For 12 crystals that contain zinc, the density, band gap and mean nearest-neighbour distance were calculated with PBE, using Quantum ESPRESSO, and are collected in the table.

```
crystal      structure  density (g/cm³)  band gap (eV)  mean nearest-neighbour distance (Å)
ZnPbTe2         I4/mcm              7.6           0.00                                 2.90
ZnHg6Te6Se         R3m              7.2           0.00                                 2.80
ZnCdPt2F12         P-1              5.8           1.99                                 1.99
Ca2ZnPt           Amm2              5.7           0.00                                 2.82
Zn2GaSi        Heusler              5.7           0.00                                 2.79
ScZn2Ga3O8        R-3m              5.5           2.44                                 2.02
ZnCd3Te2Se2       Cmm2              5.4           0.43                                 2.64
Zn2GeSbP          P4mm              5.3           0.00                                 2.68
MgZn2Cd2Te5        R3m              5.1           0.78                                 2.75
MgZn3Se4         P-43m              4.6           1.43                                 2.50
MgZn2O3           Ama2              3.7           1.62                                 1.99
ZnCl2            I-42d              2.7           4.09                                 2.30
```

Where the mean nearest-neighbour distance is larger, the band gap is usually smaller. One exception is given by ZnCl2 and MgZn2O3, with values of mean nearest-neighbour distance of 2.30 Å and 1.99 Å and values of band gap of 4.09 eV and 1.62 eV. Here the crystal with the larger mean nearest-neighbour distance, ZnCl2, has the larger band gap.